## Point defects in crystals that contain molybdenum: defect formation energy, outward shift of the neighbours and maximum shift of a host atom

For 14 point defects in crystals that contain molybdenum we calculated the defect formation energy, outward shift of the neighbours and maximum shift of a host atom with PBE+D3(BJ) in VASP. The values are set out in the following table.

| crystal | crystal structure | defect | defect formation energy (eV) | mean outward shift of neighbours (Å) | max. shift of a host atom (Å) |
|---|---|---|---|---|---|
| Mo2SeS3 | P-3m1 | S vacancy (site 3 of 3), cell of 35 atoms | 3.334 | 0.00 | 0.1 |
| TiMoTeS3 | P3m1 | Te-on-Mo antisite, cell of 24 atoms | 4.230 | 0.29 | 0.3 |
| WMoTeS3 | P3m1 | S-on-Mo antisite, cell of 24 atoms | 5.853 | 0.04 | 0.1 |
| WMoS4 | P-3m1 | S-on-Mo antisite, cell of 48 atoms | 5.893 | 0.02 | 0.1 |
| Mo4SeS7 | Pm | S vacancy (site 3 of 7), cell of 23 atoms | 3.364 | −0.03 | 0.1 |
| TaWMo2Se8 | Pmm2 | Ta-on-Mo antisite (site 2 of 2), cell of 24 atoms | −0.312 | 0.03 | 0.0 |
| MoSeS | P-6m2 | Se vacancy, cell of 23 atoms | 2.843 | −0.05 | 0.1 |
| VMoTe2S2 | P3m1 | Mo-on-V antisite, cell of 24 atoms | 0.377 | 0.05 | 0.0 |
| WMoSe4 | P-6m2 | Mo-on-W antisite, cell of 24 atoms | −0.388 | 0.00 | 0.0 |
| W2Mo2SeS7 | Cm | S vacancy (site 1 of 7), cell of 23 atoms | 3.385 | −0.05 | 0.1 |
| W2MoSe2S4 | P3m1 | Se vacancy (site 1 of 2), cell of 35 atoms | 2.776 | −0.08 | 0.1 |
| NbWMo2S8 | P3m1 | W-on-Mo antisite (site 2 of 2), cell of 36 atoms | 0.157 | 0.00 | 0.0 |
| W3MoSe8 | Pmm2 | W vacancy (site 1 of 3), cell of 23 atoms | 4.814 | −0.04 | 0.1 |
| WMo3Se5S3 | P3m1 | S-on-Se antisite (site 5 of 5), cell of 36 atoms | −0.516 | −0.03 | 0.0 |

The outward shift of the neighbours and the maximum shift of a host atom do not appear to be related in any consistent way here. At the top of the range for outward shift of the neighbours is the Te-on-Mo antisite in TiMoTeS3, with 0.29 Å. At the bottom is the Se vacancy in W2MoSe2S4, with −0.08 Å.

Only neutral defects are considered. Their energies assume exchange of atoms with the pure elements.